### Crystals of three elements compared by volume per atom and density

For 13 crystals of three elements, we calculated the volume per atom and density with LDA, using SIESTA, and collect the results here.

```
crystal,structure,volume per atom (Å³),density (g/cm³)
K2Mg5Sn3,I4/mmm,27.109,3.40
Zr2SeS3,Cm,21.572,4.59
WSeS,R3m,18.311,8.91
Sc3RuC4,Immm,10.995,5.36
GaIrO4,I4_1md,10.086,8.94
Ti5Nb2N7,C2/m,9.537,6.51
BaMg2P2,P-3m1,24.160,3.41
Sb4Te3S3,C2/m,28.191,5.69
ScAlAs2,P4/mmm,18.953,4.86
HfPtS4,C2/m,19.369,7.17
SnPbC2,P-4m2,17.060,8.52
SiPbO3,cubic perovskite,10.018,9.39
Ga4AsP3,P-43m,20.555,4.51
```

Of all entries, SiPbO3 has the highest density, at 9.39 g/cm³, and K2Mg5Sn3 the lowest, at 3.40 g/cm³. As the density rises, the volume per atom mostly drops, though not in every case.

Sb4Te3S3 runs against this trend: its density is higher than that of Ga4AsP3 (5.69 g/cm³ against 4.51 g/cm³), yet its volume per atom, at 28.191 Å³, is larger than the 20.555 Å³ of Ga4AsP3. Heavier atoms explain why Sb4Te3S3 is denser than Ga4AsP3 despite its larger volume per atom. The mean atomic mass is 96.6 u for Sb4Te3S3 and 55.8 u for Ga4AsP3. The density of WSeS is 8.91 g/cm³ and that of GaIrO4 is 8.94 g/cm³, nearly equal, but the volumes per atom differ clearly, 18.311 Å³ versus 10.086 Å³.